## A table of films with (110) faces that contain sulfur and their electron affinity and minimum direct gap

The table lists 8 films with (110) faces that contain sulfur. For each one it gives the electron affinity and minimum direct gap. All values were calculated with PBE in GPAW 26.7.0.

```
crystal,crystal structure,film,electron affinity (eV),minimum direct gap (eV)
PbSnS2(110),Pmc2_1,14.8 Å,3.42,1.2
Pb5TeS4(110),C2/m,8.2 Å,3.51,1.1
LiGaS2(110),I-42d,10.0 Å,3.59,2.7
Si7Te2S12(110),–,"14 Å, Te at the surface",4.13,1.7
AgPS3(110),C2/m,11.3 Å,4.25,1.6
BeS(110),zinc blende,5.2 Å,4.29,2.5
Cd3Se2S(110),Cmc2_1,12.7 Å,4.52,1.3
HfSnS4(110),I4_1/a,4.4 Å,4.70,1.3
```

HfSnS4(110) has the largest electron affinity in the table, at 4.70 eV. PbSnS2(110) has the smallest, at 3.42 eV. In this set, the electron affinity does not track the minimum direct gap. The two seem unrelated.